Calculated surface energy and work function of films that contain gold

Calculated values (PBEsol, GPAW) of the surface energy and work function are listed for 9 films that contain gold.

| crystal | crystal structure | film | surface energy (J/m²) | work function (eV) |
|---|---|---|---|---|
| K2Au3(100) | Immm | 4.8 Å | 0.481 | 3.5 |
| In2Au(111) | antifluorite | 15.1 Å | 0.686 | 4.1 |
| InNiAuSn(11-20) | P3m1 | 4.1 Å | 1.063 | 4.3 |
| AgAu2(11-20) | P-3m1 | 5.8 Å | 1.225 | 4.8 |
| CuAu(110) | P4/mmm | 6.0 Å | 1.408 | 5.0 |
| AuPd3(111) | Cu3Au type | 6.8 Å | 1.524 | 5.5 |
| TiAu2(001) | I4/mmm | 4.2 Å | 1.668 | 5.0 |
| ZrHfAu4(100) | C2/m | 8.7 Å | 1.766 | 5.3 |
| Ti2CuAu(110) | P4mm | 6.8 Å | 1.880 | 4.5 |

The surface energy is highest for Ti2CuAu(110) (1.880 J/m²) and lowest for K2Au3(100) (0.481 J/m²). The surface energy tends to be higher where the work function is larger. This does not hold for AuPd3(111) and Ti2CuAu(110). The work function of AuPd3(111), 5.5 eV, exceeds the 4.5 eV of Ti2CuAu(110), but the surface energy of AuPd3(111) is lower: 1.524 J/m² against 1.880 J/m².